## Computed values of density of states near the Fermi level, volume per atom and density for crystals that contain cobalt

For 7 crystals that contain cobalt, the density of states near the Fermi level, volume per atom and density were calculated with rev-vdW-DF2, using CP2K 2026.2, and are given below. No calculation was needed for the mean atomic mass, which followed from the formula. Not all of the crystals here are known to be makeable. Calculations of this kind did not decide this, and some exist only on paper.

| crystal | structure | mean atomic mass (u) | DOS within 0.2 eV of the Fermi level (states/eV per atom) | volume per atom (Å³) | density (g/cm³) |
|---|---|---|---|---|---|
| CoMo2 | fluorite | 83.61 | 1.323 | 15.482 | 8.968 |
| CoNiPt2Si2 | R3m | 93.99 | 0.344 | 13.854 | 11.266 |
| TiTaCo2Ru2 | Imm2 | 91.47 | 1.248 | 13.813 | 10.996 |
| CoNiPt2Si4 | Pm | 77.52 | 0.301 | 13.597 | 9.467 |
| ZrCo2Si2 | I4/mmm | 53.05 | 0.519 | 13.440 | 6.555 |
| Co2Ge | P6_3/mmc | 63.50 | 1.078 | 11.546 | 9.132 |
| CoPdO2 | R-3m | 49.34 | 0.180 | 10.432 | 7.853 |

Of the crystals in the table, CoNiPt2Si2 had the highest density, at 11.266 g/cm³, and ZrCo2Si2 the lowest, at 6.555 g/cm³. Crystals with a higher mean atomic mass mostly had a higher density as well. One counterexample was CoMo2, whose mean atomic mass of 83.61 u was higher than that of CoNiPt2Si4, at 77.52 u. Its density, 8.968 g/cm³, was nevertheless lower than the 9.467 g/cm³ found for CoNiPt2Si4. For CoMo2 the volume per atom was 15.482 Å³, and for CoNiPt2Si4 it was 13.597 Å³. This difference made CoMo2 the less dense of the two, even though its atoms were heavier.